Computed volume per atom and density of states near the Fermi level of crystals of three elements

This table holds the volume per atom and density of states near the Fermi level that I calculated for 17 crystals of three elements. The calculations were done with LDA in VASP.

| crystal | structure | volume per atom (Å³) | DOS within 0.2 eV of the Fermi level (states/eV per atom) |
|---|---|---|---|
| CoWGe | P3_112 | 13.1 | 0.823 |
| ScFeGe | P-62m | 14.3 | 0.704 |
| ThPt2Si2 | I4/mmm | 17.4 | 0.498 |
| Nb4GeC3 | P-43m | 15.7 | 0.474 |
| TiPdSi2 | P4/mmm | 13.6 | 0.452 |
| Ag3Pd3Sn2 | Pmm2 | 16.3 | 0.379 |
| Pd2BC2 | I4/mmm | 10.0 | 0.353 |
| In2Cu3Ag3 | Pmm2 | 15.3 | 0.316 |
| HfTa3C4 | Pmmm | 11.1 | 0.314 |
| TiNbSi4 | F222 | 13.9 | 0.253 |
| NbAlN2 | R-3m | 9.2 | 0.226 |
| In2CO | P3m1 | 15.9 | 0.189 |
| Hf3TiC4 | R-3m | 11.4 | 0.147 |
| Ga2CO | P3m1 | 12.0 | 0.123 |
| W3Si4Ge2 | C2/m | 13.7 | 0.119 |
| Zn3CS | Pmmm | 14.4 | 0.072 |
| Ga2SbP | R3m | 23.6 | 0.040 |

The largest value of density of states near the Fermi level in this set, 0.823 states/eV per atom, is that of CoWGe. The smallest, 0.040 states/eV per atom, is that of Ga2SbP. In this table, knowing the density of states near the Fermi level of a crystal tells me little about its volume per atom. For the 4 crystals that contain germanium, the density of states near the Fermi level averages 0.530 states/eV per atom. For all other crystals in the table it averages 0.259 states/eV per atom.

I keep in mind that LDA usually gives slightly too small volumes and therefore slightly too high densities.